Bulk modulus and linear thermal expansion coefficient at 300 K of crystals that contain iridium

This table covers 13 crystals that contain iridium. For each one it gives the bulk modulus and linear thermal expansion coefficient at 300 K. We calculated these with PBEsol, using VASP 6.6.1.

| crystal | bulk modulus (GPa) | linear thermal expansion at 300 K (×10⁻⁶/K) |
|---|---|---|
| Y2CuIr (P4/mmm) | 110 | 11 |
| Hg2Ir (P4/mmm) | 130 | 8 |
| LaIrSi3 (I4mm) | 134 | 8 |
| LiIr (WC type) | 158 | 10 |
| NiIrSi4 (P4/mmm) | 181 | 8 |
| ZrZnIr2 (Heusler) | 226 | 8 |
| Al2RhIr (P4/mmm) | 230 | 8 |
| NbAlIr2 (P4/mmm) | 269 | 7 |
| AgIr3 (P4/mmm) | 277 | 8 |
| IrO2 (rutile) | 301 | 3 |
| NbRhIr2 (P4/mmm) | 327 | 6 |
| IrRu3 (Cu3Au type) | 359 | 7 |
| IrW (Pmma) | 367 | 5 |

- There is a trend in the table. Crystals with a larger linear thermal expansion coefficient at 300 K tend to have a lower bulk modulus.
- LiIr does not fit the trend when compared with Hg2Ir. It has the larger linear thermal expansion coefficient at 300 K of the two (10 ×10⁻⁶/K and 8 ×10⁻⁶/K). However, its bulk modulus is higher (158 GPa and 130 GPa).
- The highest bulk modulus belongs to IrW, with 367 GPa. The lowest bulk modulus belongs to Y2CuIr, with 110 GPa.